### Table of density and volume per atom for crystals that contain antimony

None of the numbers below were measured. The density and volume per atom of these 8 crystals that contain antimony were calculated with PET-OMAD-S in UPET 0.3.1. The average atomic mass comes from the chemical formula rather than from the calculations.

| crystal | density (g/cm³) | volume per atom (Å³) | mean atomic mass (u) |
|---|---|---|---|
| B6Sb5P (P31m) | 5.896 | 16.538 | 58.72 |
| LiMgPdSb (F-43m) | 6.363 | 16.927 | 64.86 |
| AuPdSiSb (P3m1) | 9.877 | 19.049 | 113.31 |
| PtSb2 (P-3m1) | 10.404 | 23.334 | 146.20 |
| Al2GaIn3Sb6 (P3m1) | 5.234 | 31.692 | 99.89 |
| K2TaSbO6 (Fm-3m) | 6.279 | 12.613 | 47.69 |
| Ge2Sb (P2) | 6.860 | 21.545 | 89.01 |
| RuSbS (P2_1/c) | 7.814 | 18.054 | 84.96 |

The mean atomic mass generally follows the volume per atom. Crystals with a larger volume per atom mostly show a higher mean atomic mass, even if not all of them do. The trend does not hold for Al2GaIn3Sb6 and AuPdSiSb. With 31.692 Å³ against 19.049 Å³, Al2GaIn3Sb6 is the one whose volume per atom is larger, but its mean atomic mass is lower (99.89 u against 113.31 u).